We report here the densities of states near the Fermi level of 9 crystals of space group P3m1 that contain tin, as calculated at the r2SCAN+rVV10 level in VASP 6.6.1. Structural relaxation had been performed separately, using PBE, before the properties were calculated. The mean atomic mass given in the table is derived from the composition alone and is not a result of the calculations.

| crystal | DOS within 0.2 eV of the Fermi level (states/eV per atom) | mean atomic mass (u) |
|---|---|---|
| Si3Ge4Sn | 0.076 | 62 |
| SiGe4Sn3 | 0.162 | 84 |
| Si5Sn3 | 0.209 | 62 |
| Si2Ge2SnC | 0.253 | 55 |
| In2Ag3Au3Sn | 0.352 | 140 |
| CuAgSnBi | 0.373 | 125 |
| In2Au3SnBi3 | 0.390 | 174 |
| CuAuSnBi | 0.432 | 147 |
| CoCuSnBi | 0.624 | 113 |

CoCuSnBi shows the highest density of states near the Fermi level (0.624 states/eV per atom) and Si3Ge4Sn the lowest (0.076 states/eV per atom). A higher mean atomic mass is, on the whole, accompanied by a higher density of states near the Fermi level.

The comparison of SiGe4Sn3 with Si2Ge2SnC runs counter to this trend. Although SiGe4Sn3 has the higher mean atomic mass of the two (84 u against 55 u), its density of states near the Fermi level is lower (0.162 states/eV per atom against 0.253 states/eV per atom). Crystals that contain silicon, of which there are 4, show a mean density of states near the Fermi level of 0.175 states/eV per atom, against 0.434 states/eV per atom for the rest of the table.